Using GPAW with PBEsol, we calculated the band gap and ionisation energy of 15 films that contain sulfur, and the results are collected in the table. Relaxation of the structures had been done with r2SCAN ahead of these runs.

```
crystal         crystal structure    film  band gap (eV)  ionisation energy (eV)
Cd3TeSeS(100)                Imm2   6.5 Å          1.270                    5.40
Pb4TeSe2S(001)               C2/m  21.3 Å          0.628                    4.91
GaInTeS2(010)                Imm2  15.0 Å          1.790                    5.13
Cd3Se2S(100)                 Imm2   4.3 Å          2.154                    5.85
Hg2SeS(11-20)                P3m1   4.2 Å          1.483                    5.40
Hg3TeS2(11-20)               P3m1   4.4 Å          1.403                    5.32
Pb3Se2S(010)                 Immm   6.0 Å          1.382                    4.48
ZnHgS2(10-10)              P6_3mc  10.2 Å          0.731                    5.57
HgPbS2(11-20)                 R3m   6.1 Å          1.309                    5.36
ZrHfS4(100)                 I-4m2   5.1 Å          1.211                    6.26
Ca3SeS2(11-20)              P-6m2   4.0 Å          2.869                    5.34
Zn2BeTeS2(010)               Imm2   7.8 Å          1.659                    4.90
PbSnS2(010)                  Amm2   6.2 Å          0.818                    4.78
PbSO3(010)                 P2_1/m  10.6 Å          2.914                    5.78
Hg2TeS(11-20)                 R3m   6.6 Å          0.807                    5.22
```

Among all entries, ZrHfS4(100) shows the highest ionisation energy (6.26 eV) and Pb3Se2S(010) the lowest (4.48 eV). Comparing ionisation energy with band gap across the entries reveals no clear pattern. For HgPbS2(11-20) and Ca3SeS2(11-20), the ionisation energy hardly differs (5.36 eV against 5.34 eV), while the band gap does (1.309 eV against 2.869 eV).